### Calculated volume per atom and density of crystals of space group Pm

In SevenNet 0.13.0, with SevenNet-l3i5, the volume per atom and density were calculated for 13 crystals of space group Pm, and the table reports the results. Mean atomic masses in the table follow directly from the formulas and are not results of the calculations.

\begin{tabular}{lrrr}
\hline
crystal & volume per atom (Å³) & density (g/cm³) & mean atomic mass (u) \\
\hline
Mn2Cd4Te3Se3 & 31.42 & 5.194 & 98.27 \\
CoNi2IrSi4 & 12.74 & 7.835 & 60.11 \\
Zr3TiSe2O6 & 15.58 & 5.110 & 47.96 \\
ZrNiPt2Ge4 & 16.89 & 10.207 & 103.82 \\
Si3C & 15.27 & 2.617 & 24.07 \\
Mn2FeCoB4 & 8.07 & 6.893 & 33.49 \\
ZrVW2Si4 & 14.71 & 8.779 & 77.77 \\
Pd3PtSiGe3 & 16.37 & 9.639 & 95.04 \\
PdPt3Si4 & 15.34 & 10.880 & 100.50 \\
Zn3Pt3Ge2 & 16.22 & 11.858 & 115.83 \\
ZnCdCu2O4 & 13.13 & 5.833 & 46.11 \\
YSc4In3N8 & 12.55 & 6.000 & 45.33 \\
Ga2In2AsP3 & 24.29 & 4.588 & 67.12 \\
\hline
\end{tabular}

- Taken over the whole table, a higher mean atomic mass is mostly found together with a larger volume per atom.
- An exception is Ga2In2AsP3 against PdPt3Si4: Ga2In2AsP3 has the larger volume per atom of the two (24.29 Å³ against 15.34 Å³), yet its mean atomic mass of 67.12 u is lower than that of PdPt3Si4 (100.50 u).
- Nearly equal in volume per atom, at 15.58 Å³ and 15.34 Å³, Zr3TiSe2O6 and PdPt3Si4 still differ clearly in mean atomic mass, at 47.96 u and 100.50 u.
- The volume per atom ranges from 8.07 Å³ for Mn2FeCoB4 to 31.42 Å³ for Mn2Cd4Te3Se3.